### The density and volume per atom of crystals that contain beryllium

None of the numbers in this table were measured. They are the density and volume per atom of 13 crystals that contain beryllium, computed with MACE-MPA-0 in MACE 0.3.16. The mean atomic mass was not computed in the calculations but derived from the formula.

| crystal | structure | mean atomic mass (u) | density (g/cm³) | volume per atom (Å³) |
|---|---|---|---|---|
| ZnBeTeSe | P3m1 | 70.24 | 5.0 | 23.313 |
| BeCd4Se5 | I-4 | 85.35 | 5.3 | 26.948 |
| BeSnP2 | I-42d | 47.42 | 3.9 | 20.009 |
| BeTeO4 | I-4 | 33.43 | 3.8 | 14.801 |
| ZnBeS2 | P3m1 | 34.63 | 3.3 | 17.341 |
| BeO | rock salt | 12.51 | 3.4 | 6.099 |
| ZnBe5Cd3Hg3S12 | P31m | 59.76 | 4.8 | 20.496 |
| Be3B2O6 | P4_2/mnm | 13.15 | 3.1 | 7.025 |
| Be3CdO4 | I-42m | 25.43 | 4.7 | 9.038 |
| ZnBeO2 | Cm | 26.60 | 4.7 | 9.397 |
| ZnBe3O4 | I-42m | 19.55 | 4.0 | 8.173 |
| Be2CoNi | Heusler | 33.91 | 6.4 | 8.806 |
| MgBeGe2P4 | I-4 | 37.81 | 3.1 | 19.978 |

As a rule of thumb, the volume per atom follows the mean atomic mass here. A crystal whose mean atomic mass is higher mostly has a volume per atom that is larger. One exception is Be2CoNi. Its mean atomic mass of 33.91 u is higher than the 26.60 u of ZnBeO2, but its volume per atom, at 8.806 Å³, is smaller than that of ZnBeO2, at 9.397 Å³.

Of the crystals in the table, 6 contain oxygen. Their mean volume per atom is 9.089 Å³, against 19.556 Å³ for the others. The volume per atom ranges from 6.099 Å³ for BeO up to 26.948 Å³ for BeCd4Se5.